# Computed elastic constant C11 and volume per atom: crystals of two elements

For 13 crystals of two elements, elastic constant C11 and volume per atom were calculated with PBEsol, using CP2K 2026.2.

| crystal | C11 (GPa) | volume per atom (Å³) |
|---|---|---|
| ZnIn (CsCl type) | 48 | 20.5 |
| LaIn (CsCl type) | 66 | 29.9 |
| CdS (zinc blende) | 74 | 25.1 |
| CdO (zinc blende) | 113 | 16.4 |
| PbS (rock salt) | 137 | 26.4 |
| Si5Ge (P3m1) | 174 | 20.8 |
| TiAl3 (Cu3Au type) | 192 | 15.6 |
| ScAl2 (cubic Laves) | 197 | 18.0 |
| Ge3N4 (I-43d) | 238 | 11.6 |
| BAs (zinc blende) | 267 | 13.8 |
| MgO (rock salt) | 285 | 9.6 |
| FeCo (CsCl type) | 311 | 11.1 |
| NbB2 (P6/mmm) | 611 | 9.1 |

Where the volume per atom is larger, the elastic constant C11 is usually lower. PbS does not fit this trend. Its volume per atom is larger than that of ZnIn (26.4 Å³ against 20.5 Å³), yet its elastic constant C11 is higher (137 GPa against 48 GPa). The tendency also fails for Si5Ge and CdO. With 20.8 Å³ against 16.4 Å³, Si5Ge has the larger volume per atom, while its elastic constant C11 is higher: 174 GPa against 113 GPa. The highest elastic constant C11 belongs to NbB2 (611 GPa), the lowest to ZnIn (48 GPa).